Listed below are the shear modulus, maximum zone-centre phonon frequency without LO shift and minimum optical phonon frequency of 9 crystals of three elements. The values were calculated with UPET at the PET-OMat-S level.

```
crystal	shear modulus (GPa)	max. phonon at Γ, no LO shift (cm⁻¹)	min. optical phonon at Γ (cm⁻¹)
Ge3Pb4C (Amm2)	15.55	393	20.60
Ca2BiBr (P-6m2)	4.69	224	36.51
CaMnCo10 (P6/mmm)	52.54	342	48.11
TiMn5Sn2 (Amm2)	48.81	283	75.13
HfV3O8 (Cmmm)	108.18	778	82.09
Fe6CoPt (P4/mmm)	71.53	278	118.45
Mo2AsP (Pmc2_1)	82.40	374	130.52
MnFe3B2 (Fmm2)	125.74	563	132.48
FeCoB (Ima2)	122.60	532	158.94
```

A higher shear modulus is generally accompanied by a higher minimum optical phonon frequency, although the trend is not strict. One counterexample is found in Ge3Pb4C, whose shear modulus is higher than that of Ca2BiBr (15.55 GPa against 4.69 GPa) while its minimum optical phonon frequency is lower (20.60 cm⁻¹ against 36.51 cm⁻¹). The highest shear modulus is found for MnFe3B2 (125.74 GPa), the lowest for Ca2BiBr (4.69 GPa).